# Minimum direct gaps of crystals that contain fluorine

I calculated the minimum direct gaps of 6 crystals that contain fluorine with DD-RSH-CAM. The program used was VASP. The results are collected in the table. Before these calculations, all structures were relaxed with HSE06+D3. The mean atomic mass depends only on the chemical formula. It is therefore not a calculated property.

| crystal | structure | mean atomic mass (u) | minimum direct gap (eV) |
|---|---|---|---|
| NbInF8 | Amm2 | 35.97 | 9.76 |
| NbAlF8 | Amm2 | 27.19 | 10.73 |
| AsOF | Cc | 36.64 | 7.78 |
| ScNbF8 | Amm2 | 28.98 | 9.47 |
| MoH3F3 | R3m | 22.28 | 6.21 |
| NbGaF8 | Cmmm | 31.46 | 9.04 |

Among these crystals, the minimum direct gap is largest for NbAlF8, with 10.73 eV. It is smallest for MoH3F3, with 6.21 eV. The minimum direct gap does not show a clear connection to the mean atomic mass here.